The following table gives calculated values for the mean nearest-neighbour distance, density, effective electron mass and minimum direct gap of 13 crystals of four elements. The calculations were carried out in the unnamed code with r2SCAN.

```
crystal      structure  mean nearest-neighbour distance (Å)  density (g/cm³)  electron mass (mₑ)  minimum direct gap (eV)
Sr2HfTiO6         Pmm2                                2.093             6.31                 1.7                      3.2
LiWBiO6           Imma                                2.004             5.77                 0.8                      2.0
LaLuAl2O6       P4/mmm                                2.011             7.47                 0.5                      4.0
YAl3In2N6         P3m1                                2.172             6.22                 0.5                      2.1
Y2Al2InN5          R3m                                2.243             5.92                 0.4                      1.7
Si2SnCO8          Cmmm                                1.686             4.95                 0.4                      2.6
Mg2SiGeO6         C2/m                                1.871             4.73                 0.4                      4.6
ScInCdO4           R3m                                2.111             5.81                 0.3                      1.7
Al2Cu2SeS3          C2                                2.290             3.87                 0.3                      2.0
ZnCdSb2O7         Imma                                2.012             6.72                 0.2                      1.6
Lu5Y2GaN8       P4/mmm                                2.308             9.64                 0.2                      0.5
AlGaAu2S4          I-4                                2.331             6.12                 0.1                      0.8
Ga2In3As2P3       Imm2                                2.483             4.93                 0.1                      0.8
```

The table suggests a connection between minimum direct gap and effective electron mass. Crystals with a larger minimum direct gap usually show a larger effective electron mass as well. The tendency does not hold for every pair. Compare Mg2SiGeO6 and LiWBiO6: Mg2SiGeO6 has the larger minimum direct gap (4.6 eV against 2.0 eV), while its effective electron mass is smaller (0.4 mₑ against 0.8 mₑ). A further exception concerns Al2Cu2SeS3 and Y2Al2InN5: Al2Cu2SeS3 has the larger minimum direct gap (2.0 eV against 1.7 eV), yet its effective electron mass is smaller than that of Y2Al2InN5 (0.3 mₑ against 0.4 mₑ). The 3 crystals that contain gallium have a mean minimum direct gap of 0.7 eV, while the others have a mean of 2.5 eV.